A table of formation energy and maximum atomic spin moment for crystals that contain ruthenium

Below you will find 11 crystals that contain ruthenium, together with their formation energy and maximum atomic spin moment. These numbers were calculated using SIESTA and PBE.

| crystal | structure | formation energy (eV/atom) | max. spin moment of an atom (μB) |
|---|---|---|---|
| Co11Ru | Pmm2 | 0.0535 | 1.66 |
| CrRuN2 | P3m1 | -0.2305 | 1.99 |
| Al2AgPtRu2 | P4mm | -0.2648 | 1.48 |
| BaRu2SnO6 | P4/mmm | -1.3813 | 0.92 |
| BaRu2PbO6 | P4_2/mcm | -1.4387 | 1.14 |
| Sr2RuSnO6 | I4/m | -2.0146 | 1.35 |
| CaHfRu2O6 | R32 | -2.0239 | 0.73 |
| Sr2ZrRuO6 | P4/mmm | -2.6225 | 1.35 |
| Sr2ZrRuO6 | P4/mbm | -2.6258 | 1.30 |
| BaSrTiRuO6 | P4mm | -2.6665 | 0.48 |
| La2AlRuO6 | R-3 | -2.7094 | 0.69 |

There is a tendency here: the higher the formation energy, the larger the maximum atomic spin moment. It does not hold for every pair. Compare BaRu2SnO6 with Sr2ZrRuO6 (P4/mmm). Although BaRu2SnO6 has the higher formation energy of the two (-1.3813 eV/atom and -2.6225 eV/atom), its maximum atomic spin moment of 0.92 μB is smaller than the 1.35 μB of Sr2ZrRuO6 (P4/mmm). Sr2RuSnO6 and CaHfRu2O6 have nearly the same formation energy (-2.0146 eV/atom and -2.0239 eV/atom), but their maximum atomic spin moment differs clearly: 1.35 μB against 0.73 μB. The largest maximum atomic spin moment in this table is that of CrRuN2, 1.99 μB, while the smallest is that of BaSrTiRuO6, 0.48 μB. If we pick out the 8 crystals that contain oxygen, their average maximum atomic spin moment is 0.99 μB. For the others, it is 1.71 μB.